# Calculated maximum gap near the Fermi level and distance to the site's neighbours of point defects in crystals that contain silicon

Shown below are 10 point defects in crystals that contain silicon with their maximum gap near the Fermi level and distance to the site's neighbours. All values were calculated with GFN1-xTB using tblite.

```json
[
  {"crystal": "Si3N4", "crystal structure": "I-43d", "defect": "O-doped, cell of 28 atoms", "max. gap near the Fermi level (eV)": 3.89, "mean distance to neighbours (Å)": 1.8779},
  {"crystal": "Si4SnC5", "crystal structure": "R3m", "defect": "As-doped, cell of 30 atoms", "max. gap near the Fermi level (eV)": 1.56, "mean distance to neighbours (Å)": 2.2737},
  {"crystal": "Si5Ge3", "crystal structure": "P-43m", "defect": "Sb-doped, cell of 64 atoms", "max. gap near the Fermi level (eV)": 0.32, "mean distance to neighbours (Å)": 2.6341},
  {"crystal": "Si5SnC6", "crystal structure": "P3m1", "defect": "Al-doped, cell of 48 atoms", "max. gap near the Fermi level (eV)": 1.90, "mean distance to neighbours (Å)": 2.0126},
  {"crystal": "Si3Ge", "crystal structure": "R3m", "defect": "C-doped, +1.5% biaxial strain in the (0001) plane, cell of 28 atoms", "max. gap near the Fermi level (eV)": 0.37, "mean distance to neighbours (Å)": 2.0411},
  {"crystal": "Si3SnC4", "crystal structure": "P3m1", "defect": "In-doped, cell of 32 atoms", "max. gap near the Fermi level (eV)": 1.58, "mean distance to neighbours (Å)": 2.1716},
  {"crystal": "SiC", "crystal structure": "R-3m", "defect": "12.5% Ga", "max. gap near the Fermi level (eV)": 0.37, "mean distance to neighbours (Å)": 2.0983},
  {"crystal": "SiC7", "crystal structure": "P-42m", "defect": "H-doped, +0.8% biaxial strain in the (001) plane, cell of 32 atoms", "max. gap near the Fermi level (eV)": 3.47, "mean distance to neighbours (Å)": 1.7107},
  {"crystal": "SiGe", "crystal structure": "Cm", "defect": "Sb-doped, cell of 36 atoms", "max. gap near the Fermi level (eV)": 0.28, "mean distance to neighbours (Å)": 2.6521},
  {"crystal": "Si2Ge", "crystal structure": "Cm", "defect": "3.12% P", "max. gap near the Fermi level (eV)": 0.29, "mean distance to neighbours (Å)": 2.4041}
]
```

The distance to the site's neighbours and the maximum gap near the Fermi level broadly move in opposite directions: where the distance to the site's neighbours is larger, the maximum gap near the Fermi level is mostly smaller. One counterexample is In-doped Si3SnC4, whose distance to the site's neighbours of 2.1716 Å is larger than that of C-doped Si3Ge (2.0411 Å), although its maximum gap near the Fermi level, 1.58 eV, is larger than the 0.37 eV of C-doped Si3Ge. The largest maximum gap near the Fermi level in the table belongs to O-doped Si3N4 (3.89 eV), the smallest to Sb-doped SiGe (0.28 eV). Al-doped Si5SnC6 and C-doped Si3Ge have nearly the same distance to the site's neighbours (2.0126 Å and 2.0411 Å) but clearly different values of the maximum gap near the Fermi level: 1.90 eV and 0.37 eV.